## The minimum direct gaps of crystals that contain gallium

Using VASP 6.6.1 at the HSE06 level, we obtain the minimum direct gaps for 13 crystals that contain gallium. The table below summarizes them. The geometries rest on PBEsol, with which we relax each crystal before the calculations reported here. The formula of each crystal fixes its mean atomic mass, so this column is not a computed result.

| crystal | minimum direct gap (eV) | mean atomic mass (u) |
|---|---|---|
| LiGaO2 (I4_1/amd) | 5.525 | 27 |
| LaAlGa2O6 (R3) | 4.961 | 40 |
| ScGaN2 (R3m) | 3.473 | 36 |
| NbGaO4 (Cmmm) | 3.048 | 38 |
| AlGaInN3 (P2_1) | 2.916 | 42 |
| GaIn3Cu4O8 (C2/m) | 2.005 | 50 |
| Ga3As2P (I-4m2) | 1.848 | 65 |
| AlGaCO (P6_3mc) | 1.829 | 31 |
| GaInN2 (C2/m) | 1.703 | 53 |
| Li3GaPbTe4 (P-43m) | 1.153 | 90 |
| Ga4PN3 (P-43m) | 0.688 | 44 |
| Ga2InSb3 (P3m1) | 0.406 | 103 |
| Y2GaInSe6 (P-6m2) | 0.321 | 84 |

LiGaO2 shows the largest minimum direct gap in the table (5.525 eV), while Y2GaInSe6 shows the smallest (0.321 eV). The minimum direct gap and the mean atomic mass largely run against each other: where the minimum direct gap is larger, the mean atomic mass is usually lower. Compare LaAlGa2O6 with AlGaCO. The minimum direct gap of LaAlGa2O6 is larger (4.961 eV against 1.829 eV), while its mean atomic mass is higher (40 u against 31 u). The minimum direct gap hardly separates Ga3As2P from AlGaCO (1.848 eV against 1.829 eV), but the mean atomic mass does: 65 u for Ga3As2P, 31 u for AlGaCO. For the 5 crystals that contain oxygen, the minimum direct gap averages 3.474 eV. The remaining crystals average 1.563 eV.